### Calculated mean nearest-neighbour distance, maximum zone-centre phonon frequency without LO shift and density for crystals that contain indium

The unnamed code was used to calculate mean nearest-neighbour distance, maximum zone-centre phonon frequency without LO shift and density at the PBE level for 13 crystals that contain indium, and the table reports the values obtained.

<table>
<tr><th>crystal</th><th>structure</th><th>mean nearest-neighbour distance (Å)</th><th>max. phonon at Γ, no LO shift (cm⁻¹)</th><th>density (g/cm³)</th></tr>
<tr><td>Sc3Al2InN6</td><td>P4mm</td><td>2.0946</td><td>786.2</td><td>4.9</td></tr>
<tr><td>Al3InO6</td><td>R-3</td><td>1.9137</td><td>744.1</td><td>4.9</td></tr>
<tr><td>LiInO</td><td>C2/m</td><td>2.0318</td><td>627.1</td><td>4.5</td></tr>
<tr><td>Y2Sc3InN6</td><td>C2/m</td><td>2.2793</td><td>581.1</td><td>5.5</td></tr>
<tr><td>TaInS2</td><td>P6_3/mmc</td><td>2.5880</td><td>382.9</td><td>6.9</td></tr>
<tr><td>GaInAsP</td><td>P-4m2</td><td>2.5022</td><td>329.9</td><td>4.8</td></tr>
<tr><td>In5AsP4</td><td>Imm2</td><td>2.5885</td><td>317.6</td><td>4.7</td></tr>
<tr><td>In5As2P3</td><td>R3m</td><td>2.6001</td><td>309.6</td><td>4.9</td></tr>
<tr><td>In3As2P</td><td>I-4m2</td><td>2.6362</td><td>286.0</td><td>5.1</td></tr>
<tr><td>GaInAs2</td><td>R3m</td><td>2.5375</td><td>234.7</td><td>5.2</td></tr>
<tr><td>GaInAs2</td><td>P-4m2</td><td>2.5524</td><td>228.8</td><td>5.2</td></tr>
<tr><td>InAs</td><td>wurtzite</td><td>2.6776</td><td>200.8</td><td>5.3</td></tr>
<tr><td>In3Ag5</td><td>P-3m1</td><td>2.9707</td><td>154.9</td><td>8.7</td></tr>
</table>

A higher maximum zone-centre phonon frequency without LO shift is mostly accompanied by a smaller mean nearest-neighbour distance. Compare In5AsP4 (maximum zone-centre phonon frequency without LO shift 317.6 cm⁻¹, mean nearest-neighbour distance 2.5885 Å) with GaInAs2 (R3m) (maximum zone-centre phonon frequency without LO shift 234.7 cm⁻¹, mean nearest-neighbour distance 2.5375 Å). Here the crystal with the higher maximum zone-centre phonon frequency without LO shift has the larger mean nearest-neighbour distance.

In5As2P3 and GaInAs2 (P-4m2) also run counter to the tendency. Of the two, In5As2P3 has the higher maximum zone-centre phonon frequency without LO shift (309.6 cm⁻¹ versus 228.8 cm⁻¹), while its mean nearest-neighbour distance is larger (2.6001 Å versus 2.5524 Å). The largest value of mean nearest-neighbour distance is found for In3Ag5, the smallest for Al3InO6. The two values are 2.9707 Å and 1.9137 Å.